The table lists distance to the site's neighbours, substitution energy and change in volume per atom for 13 point defects in crystals that contain vanadium. All values were calculated with MACE-MPA-0 in MACE.

```json
[
  {"crystal": "V3Si", "crystal structure": "Pm-3n", "defect": "Mn-doped, cell of 32 atoms", "mean distance to neighbours (Å)": 2.700, "substitution energy (eV)": -0.02, "change in volume (%)": -0.58},
  {"crystal": "TaVC", "crystal structure": "P3m1", "defect": "N-doped, cell of 27 atoms", "mean distance to neighbours (Å)": 2.115, "substitution energy (eV)": -0.74, "change in volume (%)": -0.44},
  {"crystal": "NbVC2", "crystal structure": "P-6m2", "defect": "N-doped, cell of 36 atoms", "mean distance to neighbours (Å)": 2.192, "substitution energy (eV)": -1.24, "change in volume (%)": -0.34},
  {"crystal": "TaVC2", "crystal structure": "R-3m", "defect": "W-doped, cell of 28 atoms", "mean distance to neighbours (Å)": 2.186, "substitution energy (eV)": 1.48, "change in volume (%)": -0.27},
  {"crystal": "Ta3Nb2VC3", "crystal structure": "P3m1", "defect": "Ti-doped, cell of 36 atoms", "mean distance to neighbours (Å)": 2.148, "substitution energy (eV)": -0.32, "change in volume (%)": -0.20},
  {"crystal": "VPt3", "crystal structure": "Cu3Au type", "defect": "Fe-doped, cell of 32 atoms", "mean distance to neighbours (Å)": 2.781, "substitution energy (eV)": 0.67, "change in volume (%)": -0.20},
  {"crystal": "VCu3S4", "crystal structure": "P-43m", "defect": "Mo-doped, cell of 32 atoms", "mean distance to neighbours (Å)": 2.292, "substitution energy (eV)": 1.41, "change in volume (%)": 0.20},
  {"crystal": "TiVGe4", "crystal structure": "F222", "defect": "Mn-doped, cell of 36 atoms", "mean distance to neighbours (Å)": 2.780, "substitution energy (eV)": 1.02, "change in volume (%)": 0.50},
  {"crystal": "V3Pt", "crystal structure": "Pm-3n", "defect": "W-doped, cell of 32 atoms", "mean distance to neighbours (Å)": 2.822, "substitution energy (eV)": 0.34, "change in volume (%)": 0.68},
  {"crystal": "V3B2", "crystal structure": "P4/mbm", "defect": "Ti-doped, cell of 30 atoms", "mean distance to neighbours (Å)": 2.319, "substitution energy (eV)": -0.02, "change in volume (%)": 0.74},
  {"crystal": "V3Pd", "crystal structure": "Pm-3n", "defect": "Ti-doped, cell of 32 atoms", "mean distance to neighbours (Å)": 2.820, "substitution energy (eV)": -0.32, "change in volume (%)": 0.88},
  {"crystal": "V3Ge", "crystal structure": "Pm-3n", "defect": "Sn-doped, cell of 32 atoms", "mean distance to neighbours (Å)": 2.742, "substitution energy (eV)": 1.19, "change in volume (%)": 1.98},
  {"crystal": "Ca3VAs2C", "crystal structure": "P-6m2", "defect": "Lu-doped, cell of 28 atoms", "mean distance to neighbours (Å)": 2.466, "substitution energy (eV)": -2.22, "change in volume (%)": 4.59}
]
```

No clear trend links the substitution energy to the distance to the site's neighbours here. The highest substitution energy belongs to W-doped TaVC2, at 1.48 eV. The lowest belongs to Lu-doped Ca3VAs2C, at −2.22 eV. A mean substitution energy of −0.61 eV holds for the 5 crystals that contain carbon. The remaining ones average 0.53 eV. The defects carry no charge. The energies assume atoms are exchanged with the pure elements.